Below you will find band gap and effective hole mass of 8 crystals that contain arsenic. The numbers come from MS2 calculations run in GPAW. The geometries were taken as relaxed with r2SCAN, a different method from the one used for these results. Mean atomic mass is listed for reference only. It comes from the formula, not from the calculations.

```
crystal      structure  mean atomic mass (u)  band gap (eV)  hole mass (mₑ)
Al4AsP3             Pm                  34.5          2.156           0.429
Al8AsP7             Cm                  31.7          1.871           0.370
Al2Ga4AsP5          P1                  46.9          1.901           0.332
Al2Ga4As3P3         P1                  54.2          1.754           0.290
Al2Ga4As5P          P1                  61.5          1.502           0.239
AlGa2As3            Cc                  65.2          1.391           0.212
AlIn2As3            Pm                  80.2          0.673           0.121
AlTlAsP            R3m                  84.3          0.490           0.112
```

Sorting by effective hole mass mostly sorts by band gap as well: crystals with a larger effective hole mass generally show a larger band gap. Al8AsP7 goes against this: its effective hole mass is larger than that of Al2Ga4AsP5 (0.370 mₑ against 0.332 mₑ), yet its band gap is smaller (1.871 eV against 1.901 eV). Of all the crystals listed, Al4AsP3 has the largest effective hole mass (0.429 mₑ) and AlTlAsP the smallest (0.112 mₑ).